Calculated surface energy and mean nearest-neighbour distance for films that contain aluminium

We calculated the surface energy and mean nearest-neighbour distance of 15 films that contain aluminium with PET-OMAD-S, using UPET 0.3.1. The results are listed below.

```
crystal            crystal structure    film  surface energy (J/m²)  mean nearest-neighbour distance (Å)
AlAs(001)                  rock salt  13.3 Å                   0.49                               2.5641
AlInSbP(11-20)                  P3m1   6.4 Å                   0.44                               2.4884
Al5Ga(100)                      C2/m   6.0 Å                   1.07                               2.8392
SrAl2InSb(11-20)                P3m1   4.5 Å                   0.53                               2.8360
Al2Ga(001)                      C2/m  18.8 Å                   0.77                               2.8300
Al3Ga2Sb3As2(010)                 Cm   8.5 Å                   0.59                               2.5273
Al2InSb3(010)                   Imm2  13.5 Å                   0.59                               2.6791
Al2AsP(100)                   Pmn2_1   7.9 Å                   0.81                               2.3574
Al2O3(001)                      C2/m  11.0 Å                   1.65                               1.7668
Al3BiAs2(100)                  I-4m2  10.4 Å                   0.58                               2.4980
AlPt3(101)                    I4/mcm   6.7 Å                   1.70                               2.6877
BaAl4(100)                    I4/mmm  11.3 Å                   0.78                               2.8262
GaAlAs2(11-20)                   R3m   8.0 Å                   0.71                               2.4392
Al2CuRu(110)                    Cmme   6.5 Å                   1.80                               2.4940
AlIn4As3P2(100)                   C2  14.0 Å                   0.85                               2.5160
```

- The surface energy ranges from 0.44 J/m² for AlInSbP(11-20) to 1.80 J/m² for Al2CuRu(110).
- No clear trend links the mean nearest-neighbour distance to the surface energy across these crystals.
- Averaged over the 4 crystals that contain antimony, the surface energy is 0.54 J/m². For the rest it is 1.02 J/m².
- The mean nearest-neighbour distance hardly separates Al3BiAs2(100) (2.4980 Å) from Al2CuRu(110) (2.4940 Å). Their surface energies, 0.58 J/m² and 1.80 J/m², are clearly apart.